## Computed volume per atom and density for a set of crystals that contain tin

This table gives calculated volume per atom and density for 13 crystals that contain tin. The method is LDA, and the program is VASP 6.6.1.

```
crystal,volume per atom (Å³),density (g/cm³)
BaSn2 (P-3m1),33.49,6.2
MgSnSb2 (P-4m2),33.29,4.8
La3SnC (Pm-3m),26.52,6.9
SnSe (Pnma),25.19,6.5
SnSe (Cmmm),25.05,6.6
YbSn (P4/mmm),24.38,9.9
Ge2Sn (antifluorite),24.21,6.0
PbSnS2 (Pmc2_1),23.60,6.9
SnSe (CsCl type),22.91,7.2
SnS (CsCl type),20.67,6.1
SnO (zinc blende),18.78,6.0
Ti3Sn (Cmcm),16.80,6.5
Ti3Sn (Fm-3m),16.71,6.5
```

The highest density belongs to YbSn (9.9 g/cm³), the lowest density to MgSnSb2 (4.8 g/cm³). In this table, the volume per atom and the density show no clear relation. Density follows from two quantities: the mean atomic mass and the volume per atom. Their ratio, in u per Å³, becomes g/cm³ after multiplication by 1.6605. YbSn and Ge2Sn have nearly the same volume per atom, 24.38 Å³ and 24.21 Å³, but clearly different densities: 9.9 g/cm³ and 6.0 g/cm³. LDA usually gives volumes slightly smaller than measured, and so densities slightly too high.